# Density and volume per atom for crystals of three elements

The table lists 12 crystals of three elements with their density and volume per atom, calculated with PET-MAD-S 1.6 in UPET. Values of mean atomic mass follow directly from the chemical formula.

```
crystal               mean atomic mass (u)  density (g/cm³)  volume per atom (Å³)
Si3C3N8 (Pm)                            17              3.4                  8.20
Na2ClF (R-3m)                           25              2.5                 16.75
KMgAs (P4/nmm)                          46              2.9                 26.75
MgCd3O4 (Cm)                            53              5.9                 15.04
In5S5Cl (P2_1/m)                        70              4.8                 24.29
AlInAs2 (I-42d)                         73              4.8                 25.47
TaNb2P3 (Immm)                          77              7.7                 16.54
Al3Ga2Sb5 (Imm2)                        83              4.7                 29.29
CdSnSe2 (R-3m)                          97              6.4                 25.10
BaCuSb (P6_3/mmc)                      108              6.1                 29.22
Cd5Te4S (Cm)                           110              5.5                 33.11
YNiBi (half-Heusler)                   119              8.8                 22.41
```

Where the density is higher, the mean atomic mass is mostly higher too. MgCd3O4 and Al3Ga2Sb5 run against this. MgCd3O4 has the higher density (5.9 g/cm³ against 4.7 g/cm³), but its mean atomic mass, 53 u, is lower than the 83 u of Al3Ga2Sb5. Al3Ga2Sb5 has the heavier atoms but is the less dense of the two, because its atoms take up more room: a volume per atom of 29.29 Å³ against 15.04 Å³ for MgCd3O4. Density is the mean atomic mass divided by the volume per atom, so this accounts for the difference. Density: maximum for YNiBi (8.8 g/cm³), minimum for Na2ClF (2.5 g/cm³).